**Table of degree of spin polarisation near the Fermi level and density for crystals of space group Pmmm that contain silver**

Please find below the degree of spin polarisation near the Fermi level and density of 11 crystals of space group Pmmm that contain silver, which I calculated with PBE in VASP 6.6.1.

| crystal | degree of spin polarisation (%) | density (g/cm³) |
|---|---|---|
| CoCuAgPt | 69 | 12.352 |
| CoCu2Ag | 67 | 9.197 |
| Fe2Co3Ag3 | 65 | 9.220 |
| Fe2CoAg | 58 | 8.708 |
| Ga2Co3Ag3 | 51 | 9.120 |
| Ga2Fe3Ag3 | 45 | 8.783 |
| CoAgW2 | 20 | 14.862 |
| NiCuAgPt | 19 | 12.624 |
| Mn2Al4NiAg | 18 | 5.839 |
| Al4CoNi2Ag | 16 | 6.232 |
| CoAgRu2 | 11 | 10.820 |

In this table, the density and the degree of spin polarisation near the Fermi level do not appear to be related in any clear way. In the table, CoAgW2 has the highest density and Mn2Al4NiAg the lowest density, with values of 14.862 g/cm³ and 5.839 g/cm³ respectively. With PBE, volumes usually come out slightly larger than measured. The densities are correspondingly slightly too low.